What follows is a table of formation energies for 6 crystals that contain indium, computed with PBEsol in ABINIT. Keep in mind that the mean atomic mass is simply worked out from the formula.

```
crystal     structure  mean atomic mass (u)  formation energy (eV/atom)
In2CS            P3m1                  68.4                       0.255
AlGa2In2P5       C222                  55.1                      -0.340
Al2InN3          Immm                  35.1                      -0.720
Sc2GaInSe6      P-6m2                  74.8                      -0.902
La3InN          Pm-3m                 109.1                      -0.946
AlInO3             Cm                  38.0                      -2.201
```

The highest formation energy in the table belongs to In2CS at 0.255 eV/atom, and the lowest to AlInO3 at -2.201 eV/atom. In this table, formation energy and mean atomic mass don't appear to be related in any clear way.